A table of computed substitution energy and maximum atomic spin moment for point defects in crystals that contain thorium

The table lists 7 point defects in crystals that contain thorium with their substitution energy and maximum atomic spin moment. We calculated these values with PBEsol, using the unnamed code.

| crystal | crystal structure | defect | substitution energy (eV) | max. spin moment of an atom (μB) |
|---|---|---|---|---|
| ThRu2 | I4_1/amd | Fe-doped, +1% biaxial strain in the (001) plane, cell of 24 atoms | 0.1 | 2.2 |
| ThReB4 | Cmmm | Fe-doped, cell of 24 atoms | 0.2 | 0.0 |
| ThWB4 | Cmmm | Fe-doped, cell of 24 atoms | 0.5 | 1.8 |
| Th2BrN2Cl | P2_1/m | S-doped, cell of 24 atoms | 1.9 | 0.2 |
| ThCr2Si2 | I4/mmm | Ta-doped, cell of 25 atoms | 2.5 | 1.8 |
| ThTi2O6 | C2/c | Mn-doped, cell of 36 atoms | 4.2 | 2.3 |
| ThO2 | I4/mmm | Cl-doped, −2% biaxial strain in the (001) plane, cell of 24 atoms | 7.1 | 0.0 |

We find no clear trend between the maximum atomic spin moment and the substitution energy.